### Computed mean nearest-neighbour distance, effective electron mass, band gap and effective hole mass of crystals that contain lutetium

The mean nearest-neighbour distance, effective electron mass, band gap and effective hole mass shown here for 7 crystals that contain lutetium come from PBEsol calculations run in CP2K 2026.2.

| crystal | mean nearest-neighbour distance (Å) | electron mass (mₑ) | band gap (eV) | hole mass (mₑ) |
|---|---|---|---|---|
| Lu4HfSe4O4 (C2/m) | 2.33 | 0.299 | 0.853 | 0.409 |
| Lu2O3 (P-3m1) | 2.21 | 0.399 | 3.775 | 0.857 |
| Lu2H2C (I-4m2) | 2.10 | 1.602 | 0.490 | 0.471 |
| La2LuAlO6 (C2/m) | 2.04 | 0.822 | 3.591 | 1.431 |
| LuAlO3 (R32) | 2.00 | 0.383 | 4.005 | 1.680 |
| Lu2TaNbO8 (P2) | 1.96 | 3.755 | 3.455 | 1.728 |
| LuScNb2O8 (P2) | 1.95 | 1.975 | 3.461 | 2.316 |

Mean nearest-neighbour distance ranges from 1.95 Å for LuScNb2O8 to 2.33 Å for Lu4HfSe4O4. The table shows a tendency for a larger mean nearest-neighbour distance to go along with a smaller effective hole mass. One exception is Lu2O3: its mean nearest-neighbour distance is larger than that of Lu2H2C (2.21 Å against 2.10 Å), yet its effective hole mass is larger (0.857 mₑ against 0.471 mₑ). Calculations of this kind do not show whether all of these crystals can be made, and some of them exist only on paper.